The table below contains 6 crystals of space group P-3m1 that contain indium. For each of them it gives the phonon-limited resistivity at 300 K, mean nearest-neighbour distance and c-axis Drude plasma energy, which were calculated with r2SCAN using the unnamed plane-wave code.

| crystal | resistivity from phonons at 300 K (μΩ cm) | mean nearest-neighbour distance (Å) | c-axis Drude plasma energy (eV) |
|---|---|---|---|
| Y3Mg2In | 45 | 3.217 | 2.7 |
| In3Ni2 | 7 | 2.625 | 4.3 |
| In3Rh2 | 15 | 2.723 | 5.1 |
| In3Ir2 | 18 | 2.726 | 4.2 |
| In3Pt2 | 9 | 2.735 | 4.2 |
| In3Au2 | 16 | 2.811 | 7.3 |

The largest mean nearest-neighbour distance in the table belongs to Y3Mg2In, at 3.217 Å. The smallest belongs to In3Ni2, at 2.625 Å. In most cases, a crystal whose mean nearest-neighbour distance is larger also has a phonon-limited resistivity at 300 K that is higher, although there are exceptions. Not every pair follows the trend. In3Pt2, whose mean nearest-neighbour distance is larger than that of In3Rh2 (2.735 Å versus 2.723 Å), has a phonon-limited resistivity at 300 K of 9 μΩ cm, which is lower than the 15 μΩ cm found for In3Rh2.